## Data on band gaps for crystals that contain scandium

Calculations with revPBE in SIESTA 5.4.2 supplied the band gaps shown here for 14 crystals that contain scandium. Geometries come from an earlier relaxation with PBE. Values of mean atomic mass follow from the formula alone.

```
crystal      structure  band gap (eV)  mean atomic mass (u)
Sc2Si2O7          C2/m           4.30                    23
ScAlO3            Pnma           4.62                    24
Sc2AlN3           C2/m           0.47                    26
Sc2Ge2O7          C2/m           4.20                    32
Sc6AlInN8         P2/m           0.59                    33
Sc7InN8           R-3m           0.27                    34
Sc2Fe2N3Cl3      P-6m2           0.00                    35
Sc2Ni2N3Cl3      P-6m2           0.00                    36
ScNb2VB4            Cm           0.00                    41
Sc2InN3           C2/m           1.20                    41
Y3Sc2GaN6         P4mm           0.26                    43
La2ScTiO6       P4/mmm           0.00                    47
ScNbSi2         Pmc2_1           0.00                    49
ScVSbP          P6_3mc           0.00                    62
```

Averaged over the 4 crystals that contain oxygen, the band gap is 3.28 eV. For the rest, it is 0.28 eV. Across the table, band gap mostly falls as mean atomic mass increases, so a higher mean atomic mass tends to mean a smaller band gap. Consider Y3Sc2GaN6 and Sc2Fe2N3Cl3. Although the mean atomic mass of Y3Sc2GaN6 is higher (43 u against 35 u), its band gap is larger: 0.26 eV against 0.00 eV. Sc2InN3 is another exception: its mean atomic mass is higher than that of Sc7InN8 (41 u vs. 34 u), yet its band gap is larger (1.20 eV vs. 0.27 eV).

Calculated with revPBE, band gaps tend to be smaller than measured ones.